**Crystals of space group P4/mmm that contain oxygen: minimum direct gaps**

Here we collect the minimum direct gaps of 12 crystals of space group P4/mmm that contain oxygen. The values come from calculations with SCAN, run in VASP 6.6.1. Before these calculations, the structures were relaxed with a different method, PBEsol. The column for mean atomic mass does not come from the calculations. It is taken from the formula.

```
crystal	minimum direct gap (eV)	mean atomic mass (u)
Mg2HfTiO6	1.8	37
CaHf2PbO6	3.4	70
KLaSn2O6	2.7	51
K3Ta2NbO9	2.7	48
SrZr2PbO6	3.4	57
Sr2NbGaO6	1.8	43
BaSrHf2O6	4.4	68
Sr3Ti2SnO9	2.7	41
ZrHfPb2O6	2.8	78
BaSrZr2O6	3.9	50
CaTiAl2O6	1.0	24
BaSrTi2O6	2.5	42
```

There is a trend between the mean atomic mass and the minimum direct gap. Crystals with a higher mean atomic mass mostly show a larger minimum direct gap. ZrHfPb2O6 and BaSrZr2O6 go against this trend. ZrHfPb2O6 has the higher mean atomic mass of the two, 78 u against 50 u. Yet its minimum direct gap is smaller: 2.8 eV against 3.9 eV. Sr2NbGaO6 and Sr3Ti2SnO9 also break the trend. Sr2NbGaO6 has the higher mean atomic mass, 43 u compared with 41 u. But its minimum direct gap, 1.8 eV, is smaller than the 2.7 eV of Sr3Ti2SnO9.